Crystals with the Heusler structure: Young's modulus, lattice parameter a and Debye temperature

The Young's modulus, lattice parameter a and Debye temperature given here for 10 crystals with the Heusler structure were obtained by calculation, using PET-OMAD-S as implemented in UPET 0.3.1.

```
crystal,Young's modulus (GPa),a (Å),elastic Debye temperature (K)
AlGaRu2,243,5.96,444
LiAl2Ir,145,5.99,372
ScGaNi2,119,5.96,347
ZrInNi2,146,6.23,335
ZrAlNi2,102,6.05,320
LuTiRu2,162,6.33,310
Y2ZnCu,82,6.95,275
ZrGaNi2,73,6.03,246
YInAg2,70,6.88,213
Y2TlAg,69,7.33,204
```

Crystals with a higher Young's modulus mostly have a higher Debye temperature as well, though not in every case. Not every pair follows the trend. LuTiRu2, whose Young's modulus is higher than that of ScGaNi2 (162 GPa versus 119 GPa), has a Debye temperature of 310 K, which is lower than the 347 K found for ScGaNi2. AlGaRu2 has the highest Young's modulus in this set, 243 GPa, while Y2TlAg has the lowest, 69 GPa.